Using PBE+rVV10L as implemented in VASP, we computed the density of states near the Fermi level, maximum atomic spin moment and degree of spin polarisation near the Fermi level of 13 crystals that contain iron. The table below summarizes these values. The calculations start from structures that had already been relaxed with PBEsol. No calculation is needed for the mean atomic mass, which follows from the formula of each crystal.

| crystal | structure | DOS within 0.2 eV of the Fermi level (states/eV per atom) | max. spin moment of an atom (μB) | mean atomic mass (u) | degree of spin polarisation (%) |
|---|---|---|---|---|---|
| FeNi3Ir3Ge | P4mm | 1.0 | 2.547 | 110.15 | 1 |
| TaFeGe | P-62m | 0.8 | 0.146 | 103.14 | 4 |
| FeTe | NiAs type | 0.8 | 1.553 | 91.72 | 9 |
| YScFe4 | F-43m | 0.8 | 1.651 | 59.54 | 12 |
| Zn3FeNi3Ge | P4mm | 0.7 | 2.433 | 62.59 | 30 |
| Mn3Zn4Fe | P4/mmm | 0.6 | 2.836 | 60.27 | 35 |
| FeCu2GeS4 | I-42m | 0.3 | 2.991 | 47.98 | 38 |
| FeCo3Ni3Ge | P4mm | 0.9 | 2.533 | 60.17 | 40 |
| FeCo | Cmmm | 0.9 | 2.553 | 57.39 | 62 |
| Fe3Ge | Cu3Au type | 0.7 | 2.133 | 60.04 | 63 |
| LaFeO3 | R-3c | 0.5 | 2.628 | 48.55 | 63 |
| CrFeGe | P-62m | 0.8 | 1.915 | 60.16 | 66 |
| LaFeO3 | cubic perovskite | 0.5 | 2.367 | 48.55 | 66 |

In general, the degree of spin polarisation near the Fermi level is lower where the mean atomic mass is higher, although the trend is not strict. An exception is CrFeGe: its mean atomic mass is higher than that of FeCu2GeS4 (60.16 u against 47.98 u), yet its degree of spin polarisation near the Fermi level is higher (66 % against 38 %). With an almost equal mean atomic mass, 60.27 u for Mn3Zn4Fe and 60.04 u for Fe3Ge, the two crystals still differ clearly in their degree of spin polarisation near the Fermi level: 35 % against 63 %.